This table collects calculated substitution energy and maximum gap near the Fermi level for 11 rhenium-doped crystals. The calculations were carried out in VASP with PBE+D3(BJ).

\begin{tabular}{lrrrr}
\hline
crystal & crystal structure & defect & substitution energy (eV) & max. gap near the Fermi level (eV) \\
\hline
W3MoSe7S & P3m1 & Re-doped, cell of 36 atoms & 1.365 & 0.590 \\
MoS2 & P6\_3/mmc & Re-doped, cell of 24 atoms & 1.865 & 0.618 \\
WMoSe2S2 & P3m1 & Re-doped, cell of 24 atoms & 1.780 & 0.437 \\
Mo2SeS3 & P-6m2 & Re-doped, cell of 36 atoms & 1.663 & 0.255 \\
WMoTeS3 & P3m1 & Re-doped, cell of 24 atoms & 1.332 & 0.402 \\
Mo4SeS7 & Pm & Re-doped, cell of 24 atoms & 1.895 & 0.607 \\
MoSeS & P-3m1 & Re-doped, −3\% biaxial strain in the (0001) plane, cell of 24 atoms & 1.500 & 0.489 \\
WMo3S8 & Pmm2 & Re-doped, cell of 24 atoms & 1.888 & 0.620 \\
W2SeS3 & Pmm2 & Re-doped, cell of 24 atoms & 1.811 & 0.638 \\
Mo4Te3Se2S3 & P3m1 & Re-doped, cell of 36 atoms & 1.223 & 0.209 \\
WMoS4 & P-6m2 & Re-doped, cell of 24 atoms & 1.909 & 0.610 \\
\hline
\end{tabular}

The maximum gap near the Fermi level is largest for Re-doped W2SeS3, at 0.638 eV, and smallest for Re-doped Mo4Te3Se2S3, at 0.209 eV. On the whole, crystals with a higher substitution energy also have a larger maximum gap near the Fermi level, although the pattern is not perfect. Re-doped Mo4SeS7 and Re-doped W2SeS3 are a case where the tendency fails, since Re-doped Mo4SeS7 has the higher substitution energy (1.895 eV compared with 1.811 eV) but a maximum gap near the Fermi level that is smaller (0.607 eV compared with 0.638 eV). Likewise, Re-doped WMoSe2S2 has a higher substitution energy than Re-doped W3MoSe7S (1.780 eV and 1.365 eV respectively), but the maximum gap near the Fermi level of Re-doped WMoSe2S2 is smaller, with 0.437 eV against 0.590 eV.